Calculations with PBEsol in VASP supply the band gap, effective hole mass, density and mean nearest-neighbour distance of 7 crystals that contain oxygen, and the table collects the results.

```
crystal,structure,band gap (eV),hole mass (mₑ),density (g/cm³),mean nearest-neighbour distance (Å)
LiAg3O2,Ibam,0.82,0.489,7.4,2.06
HfGe2SnO6,I4/m,1.48,0.874,7.1,2.12
Y2SeO2,I4/mmm,2.12,0.537,5.6,2.41
TiHgB2O6,R-3,2.14,0.956,5.9,1.54
ZrTiGe2O8,I-4m2,2.86,2.397,5.1,1.80
LaY2TaO7,Cmcm,3.57,1.889,6.9,2.09
LuYAl2O6,R32,5.30,0.876,6.9,1.94
```

On the whole, the band gap and the effective hole mass rise together: where the band gap is larger, the effective hole mass is mostly larger too, with some exceptions. Compare LuYAl2O6 with ZrTiGe2O8: LuYAl2O6 has the larger band gap, 5.30 eV against 2.86 eV, while its effective hole mass of 0.876 mₑ is smaller than the 2.397 mₑ of ZrTiGe2O8.

A mean band gap of 3.66 eV is found for the 3 crystals that contain yttrium, against 1.82 eV for all the rest. Of all the crystals in the table, LuYAl2O6 has the largest band gap, at 5.30 eV, whereas LiAg3O2 has the smallest band gap, at 0.82 eV.